We calculated the longitudinal speed of sound, elastic constant C12 and elastic constant C11 of 17 crystals of space group R-3 with PET-MAD-S 1.6, using UPET 0.3.1. The results are collected in the table. The column for mean atomic mass came from the formula alone, not from the calculations.

| crystal | longitudinal speed of sound (km/s) | mean atomic mass (u) | C12 (GPa) | C11 (GPa) |
|---|---|---|---|---|
| TiZnCl6 | 4.46 | 41 | 12.6 | 54 |
| MgGeO3 | 8.07 | 29 | 139.2 | 374 |
| Li2SbPO6 | 8.54 | 26 | 61.0 | 366 |
| TeSO6 | 8.13 | 32 | -6.2 | 331 |
| LiBiF6 | 3.07 | 41 | -3.6 | 46 |
| Li2VSbO6 | 7.94 | 28 | 61.9 | 295 |
| Al6Ru | 7.30 | 38 | 62.7 | 220 |
| Al6Ag | 6.04 | 39 | 67.9 | 146 |
| TiZnBr6 | 3.21 | 74 | 13.2 | 44 |
| GaInS3 | 5.19 | 56 | 80.0 | 141 |
| GaInF6 | 4.03 | 37 | -11.3 | 69 |
| HfCu2WO6 | 5.96 | 59 | 185.8 | 335 |
| MgSiO3 | 9.98 | 20 | 138.7 | 450 |
| Cu2WSnO6 | 6.22 | 53 | 170.0 | 338 |
| TiZnI6 | 2.79 | 109 | 13.0 | 39 |
| Li2MoGeSe6 | 3.71 | 66 | 22.7 | 74 |
| HfZnF6 | 2.85 | 45 | -16.9 | 37 |

Crystals with a higher elastic constant C12 mostly had a higher elastic constant C11 as well, though not in every case. Li2MoGeSe6 and TeSO6 went against the tendency. The elastic constant C12 was higher for Li2MoGeSe6 (22.7 GPa) than for TeSO6 (-6.2 GPa), while the elastic constant C11 of Li2MoGeSe6 (74 GPa) was lower than that of TeSO6 (331 GPa).